### Films that contain gallium, band gap and surface energy from calculation

Calculations with LDA in Quantum ESPRESSO give the band gap and surface energy of the 20 films that contain gallium shown in the table.

```
crystal            crystal structure    film  band gap (eV)  surface energy (J/m²)
GaB2AsN2(010)                     Cm   4.5 Å           0.00                   0.98
MnGa(110)                     P4/mmm   7.5 Å           0.00                   1.88
GaP(0001)                       R-3m  12.6 Å           0.00                   1.66
TiNbGa2(110)                    Pmmm   9.1 Å           0.00                   1.84
Ga2SbP(11-20)                    R3m   6.1 Å           0.00                   0.72
NaZn2Ga2(100)                 I4/mmm   7.9 Å           0.00                   0.82
MnGaSn(100)                   P4/nmm   6.1 Å           0.00                   1.33
AlGaSbAs(11-20)                  R3m   6.2 Å           0.00                   0.76
Ga3As2N(11-20)                  P3m1   7.4 Å           0.83                   0.38
Sc3Ga2N5(100)                   C2/m  10.4 Å           0.84                   1.88
GaCuO2(10-10)               P6_3/mmc  12.7 Å           0.86                   0.97
BeGaAgS3(100)                    P-1  14.6 Å           0.88                   1.03
AlGa4As3P2(11-20)                R3m   7.8 Å           0.95                   0.86
AlGa4P5(11-20)                   R3m   7.6 Å           1.09                   1.01
Al3GaAsP3(11-20)                 R3m   7.8 Å           1.16                   0.99
GaBP2(11-20)                     R3m   3.5 Å           1.47                   0.73
Ga2In2As3P(11-20)                R3m   4.1 Å           1.55                   0.56
AlGa2P3(11-20)                  P3m1   3.8 Å           1.84                   0.84
GaCuSe2(110)                   I-42d   3.9 Å           1.84                   0.47
AlGaO3(001)                     C2/m   5.5 Å           2.12                   2.11
```

The band gap of Ga3As2N(11-20) (0.83 eV) is close to that of Sc3Ga2N5(100) (0.84 eV), while the surface energy is 0.38 J/m² and 1.88 J/m² respectively. The table shows no clear relation between band gap and surface energy.